We use GPAW to calculate, with PBE, the formation energy and density of states near the Fermi level of 8 crystals of space group P4/mmm that contain ruthenium. The table collects the results.

| crystal | formation energy (eV/atom) | DOS within 0.2 eV of the Fermi level (states/eV per atom) |
|---|---|---|
| Fe2PdRu | 0.08 | 1.090 |
| CoRu | 0.17 | 1.437 |
| Fe2NiRu | 0.14 | 1.665 |
| Sr2ZrRuO6 | -2.50 | 0.231 |
| Fe2PtRu | 0.08 | 1.605 |
| ZrNbRu2 | -0.41 | 0.905 |
| TaCu2Ru | -0.02 | 0.654 |
| Co2RhRu | 0.12 | 1.308 |

Fe2NiRu has the highest density of states near the Fermi level in the table, 1.665 states/eV per atom, and Sr2ZrRuO6 has the lowest density of states near the Fermi level, 0.231 states/eV per atom. Where the formation energy is higher, the density of states near the Fermi level tends to be higher too.

Compare Co2RhRu and Fe2PtRu. The formation energy of Co2RhRu is higher, 0.12 eV/atom against 0.08 eV/atom, but its density of states near the Fermi level is lower: 1.308 states/eV per atom against 1.605 states/eV per atom. On average, the density of states near the Fermi level is 1.453 states/eV per atom for the 3 crystals that contain iron and 0.907 states/eV per atom for the others.